**Minimum direct gaps for a set of crystals that contain tin**

For 12 crystals that contain tin, the following table gives the minimum direct gaps as calculated with r2SCAN+rVV10 in VASP 6.6.1. We use crystal structures that were relaxed beforehand with rVV10. The mean atomic mass is given by the formula and is not a calculated result.

```
crystal    structure  mean atomic mass (u)  minimum direct gap (eV)
ZrSn3S8        P-3m1                    59                     1.76
GeSnS2        Pmn2_1                    64                     1.41
TiSnPb2O6       P4mm                    68                     2.82
SnS             Pnma                    75                     1.33
GeSnSe2       Pmn2_1                    87                     1.03
SnPbO2        Cmc2_1                    89                     1.95
ZrSn3Se8       P-3m1                    90                     1.02
SnSe2      CdI2 type                    92                     0.78
SnBiSbSe4        R3m                   109                     0.30
GeSnTe2       Pmn2_1                   112                     0.49
SnSb2Te4        R-3m                   125                     0.24
SnBiSbTe4        R3m                   137                     0.42
```

- The minimum direct gap ranges from 0.24 eV for SnSb2Te4 to 2.82 eV for TiSnPb2O6.
- Where the minimum direct gap is larger, the mean atomic mass is mostly lower.
- The tendency does not hold for TiSnPb2O6 and ZrSn3S8. With 2.82 eV against 1.76 eV, TiSnPb2O6 has the larger minimum direct gap, yet its mean atomic mass is higher: 68 u against 59 u.